**Calculated lattice parameter a and minimum direct gap of crystals of space group P-42m that contain selenium**

We calculate the lattice parameter a and minimum direct gap of 10 crystals of space group P-42m that contain selenium. We use PBEsol and run the calculations in VASP 6.6.1. The table below shows the results.

| crystal | a (Å) | minimum direct gap (eV) |
|---|---|---|
| Zr2HfTiSe8 | 6.52 | 0.236 |
| ZrHf3Se8 | 6.47 | 0.336 |
| ZrHf2TiSe8 | 6.43 | 0.222 |
| Cd4Te2SeS | 6.24 | 0.419 |
| Mg4Te2SeS | 6.13 | 1.769 |
| Cd4TeSe2S | 6.12 | 0.433 |
| Zn4Te2SeS | 5.80 | 0.898 |
| In2CdSe4 | 5.78 | 0.882 |
| Zn4TeSe2S | 5.68 | 0.999 |
| TaNbCu6Se8 | 5.60 | 1.647 |

The table shows a trend. The lattice parameter a is usually smaller in crystals whose minimum direct gap is larger. In2CdSe4 has a minimum direct gap of 0.882 eV and a lattice parameter a of 5.78 Å. Mg4Te2SeS has a larger minimum direct gap, 1.769 eV. Its lattice parameter a, 6.13 Å, is nonetheless larger. This pair goes against the trend. At the top of the lattice parameter a scale stands Zr2HfTiSe8, with 6.52 Å. At the bottom stands TaNbCu6Se8, with 5.60 Å. The mean lattice parameter a is 6.47 Å for the 3 crystals that contain zirconium and 5.91 Å for all others. Keep in mind that calculations of this kind cannot tell us whether every crystal here can be made. Some are only known on paper.